The minimum direct gaps of 16 crystals of four elements were determined by HSE06@PBE calculations in GPAW and are presented below. The crystal structures entering these calculations had been optimized with PBE. The mean atomic mass is fixed by the chemical formula and therefore does not depend on the calculations.

| crystal | structure | mean atomic mass (u) | minimum direct gap (eV) |
|---|---|---|---|
| K2Na2PBr | P4mm | 39 | 0.9 |
| HfSi2SnO8 | Pmmm | 40 | 3.6 |
| CdHClO | P6_3mc | 41 | 3.8 |
| YAl2BiO6 | R32 | 45 | 3.8 |
| Y2InBN4 | Cm | 45 | 1.1 |
| CaLaInO4 | I4mm | 51 | 5.1 |
| AlGa3In2P6 | Cm | 54 | 1.8 |
| AlGa2SbP2 | I-4m2 | 58 | 1.1 |
| LaYTa2O8 | P2 | 60 | 6.1 |
| BaSrHf2O6 | Fm-3m | 68 | 5.4 |
| NaHf2BiO6 | P4mm | 68 | 4.3 |
| CsHf2InO6 | P4/mmm | 70 | 1.7 |
| Ba2NaLiAs2 | P-62m | 76 | 1.4 |
| Cs2Sn4Br5Cl5 | Cm | 82 | 3.9 |
| HfTl2As2S6 | P-3 | 84 | 2.7 |
| Tl6BiSbO6 | Cm | 118 | 2.3 |

Among the crystals considered, LaYTa2O8 has the largest minimum direct gap (6.1 eV), while K2Na2PBr has the smallest (0.9 eV). For the crystals listed, the mean atomic mass shows no evident dependence on the minimum direct gap. For the 3 entries that contain phosphorus, the mean minimum direct gap amounts to 1.3 eV, as against 3.5 eV for the rest.